## Calculated effective electron mass and band gap for single layers

The effective electron mass and band gap of 7 single layers were calculated with GLLB-SC in GPAW 26.7.0 and are gathered in the table that follows. The geometries are taken from an earlier relaxation carried out with HSE06.

```
crystal  electron mass (mₑ)  band gap (eV)
MgCl2                   0.4          10.50
PbIF                    0.3           4.26
PbBrF                   0.5           5.38
PbClF                   0.6           5.97
InCl3                   1.0           6.71
InI3                    1.4           3.32
InBr3                   0.8           5.20
```

No crystal here exceeds InI3 in effective electron mass, and none falls below PbIF, whose value of 0.3 mₑ compares with 1.4 mₑ for InI3. No consistent pattern links the effective electron mass to the band gap among these crystals. Separating out the 3 crystals that contain indium gives a mean effective electron mass of 1.1 mₑ for that group and 0.5 mₑ for the remainder.